The values below are maximum gap near the Fermi level, distance to the site's neighbours and change in volume per atom of 15 point defects in crystals that contain zinc, computed with PBEsol as implemented in the unnamed plane-wave code.

| crystal | crystal structure | defect | max. gap near the Fermi level (eV) | mean distance to neighbours (Å) | change in volume (%) |
|---|---|---|---|---|---|
| ZnSnO3 | R-3 | 7.14% Ta | 1.50 | 2.01 | 0.5 |
| Sc3Zn2InO8 | Cm | Zr-doped, cell of 28 atoms | 2.24 | 2.02 | 1.3 |
| ZnGa2O4 | spinel | Cd-doped, cell of 56 atoms | 2.38 | 2.11 | 1.3 |
| MgZnGe2O6 | R3 | Bi-doped, cell of 40 atoms | 2.32 | 2.23 | 5.3 |
| ZnO | zinc blende | 12.5% Pb | 0.70 | 2.25 | 8.0 |
| Zn2PN3 | Cmc2_1 | Sb-doped, cell of 36 atoms | 1.30 | 2.31 | 6.6 |
| ZnS | zinc blende | Mo-doped, cell of 32 atoms | 1.90 | 2.31 | 0.4 |
| ZnGaNO | Pca2_1 | Se-doped, cell of 32 atoms | 1.07 | 2.37 | 5.5 |
| ZnSe | wurtzite | 12.5% As | 1.02 | 2.40 | -0.4 |
| ZnCd3Te2S2 | Cmm2 | Cu-doped, cell of 32 atoms | 0.43 | 2.43 | -1.0 |
| Zn3P2 | P4_2/nmc | Se-doped, cell of 40 atoms | 0.29 | 2.46 | 1.0 |
| ZnCdSi2P4 | I-4 | Sb-doped, cell of 40 atoms | 0.47 | 2.67 | 2.0 |
| MgZn2Te2Se | Cm | 16.7% Cl | 0.97 | 2.78 | 1.9 |
| ZnTe | P6_422 | 8.33% Hg | 0.26 | 2.81 | 1.7 |
| Sr2ZnCu2S2O2 | I4/mmm | 10% Cl | 0.65 | 2.98 | 4.4 |

In this table, the distance to the site's neighbours tends to fall as the maximum gap near the Fermi level rises. Against this tendency, Bi-doped MgZnGe2O6 combines a larger maximum gap near the Fermi level than ZnSnO3 with 7.14% Ta (2.32 eV against 1.50 eV) with a distance to the site's neighbours that is larger (2.23 Å against 2.01 Å). The 3 crystals that contain tellurium have a mean distance to the site's neighbours of 2.67 Å, the others a mean of 2.34 Å.